For 8 crystals that contain antimony we now have volume per atom and density, calculated at the SevenNet-0 level in SevenNet 0.13.0. They are all in the table.

| crystal | volume per atom (Å³) | density (g/cm³) |
|---|---|---|
| GaIn6Sb7 (R3m) | 35.6 | 5.37 |
| AlGaSbAs (Pmm2) | 26.7 | 4.56 |
| KSbF6 (Fm-3m) | 23.7 | 2.40 |
| AlGa2Sb2As (I-4m2) | 22.5 | 5.97 |
| NiPd2Sb4 (Cm) | 21.3 | 8.47 |
| Al2B2SbAs3 (Cm) | 19.3 | 4.53 |
| KSbF6 (P4_2/mcm) | 17.6 | 3.23 |
| B6Sb5As (P3m1) | 17.6 | 5.88 |

Knowing the volume per atom here doesn't tell you much about the density. The density follows from two numbers: mean atomic mass in u divided by volume per atom in Å³, times 1.6605 for g/cm³. The density runs from 2.40 g/cm³ for KSbF6 (Fm-3m) up to 8.47 g/cm³ for NiPd2Sb4.

These results don't settle whether each crystal can be made. Some of them exist only on paper.